## Mean nearest-neighbour distance, shear modulus, bulk modulus and density of crystals that contain nitrogen

We calculated the mean nearest-neighbour distance, shear modulus, bulk modulus and density of 7 crystals that contain nitrogen. The method was revPBE+D3(BJ). The calculations ran in SIESTA.

```
crystal  structure  mean nearest-neighbour distance (Å)  shear modulus (GPa)  bulk modulus (GPa)  density (g/cm³)
H4NF        P6_3mc                                 1.16                    5                  33              1.0
MgGeN2         R3m                                 1.89                   63                 131              4.3
ZnSiN2         R3m                                 1.78                   93                 189              4.8
ZnSiN2        P3m1                                 1.78                   87                 179              4.9
MgSnN2         R3m                                 2.06                   51                 116              5.0
ZnGeN2        P3m1                                 1.89                   64                 141              5.9
ZnSnN2        P3m1                                 2.05                   49                 126              6.4
```

The shear modulus and the bulk modulus tend to rise together. There may be exceptions. Compare MgSnN2 with ZnSnN2. MgSnN2 has a shear modulus of 51 GPa, ZnSnN2 one of 49 GPa. Still, MgSnN2 has a lower bulk modulus, with 116 GPa against 126 GPa. The shear modulus falls steadily in the series ZnSiN2 (P3m1) 87 GPa, ZnGeN2 64 GPa, ZnSnN2 49 GPa. Here one element is replaced by heavier members of its group. ZnSiN2 (R3m) has the highest shear modulus, with 93 GPa. H4NF has the lowest, with 5 GPa. Split the table into two groups. The 4 crystals that contain zinc have a mean shear modulus of 73 GPa. The rest have a mean of 40 GPa.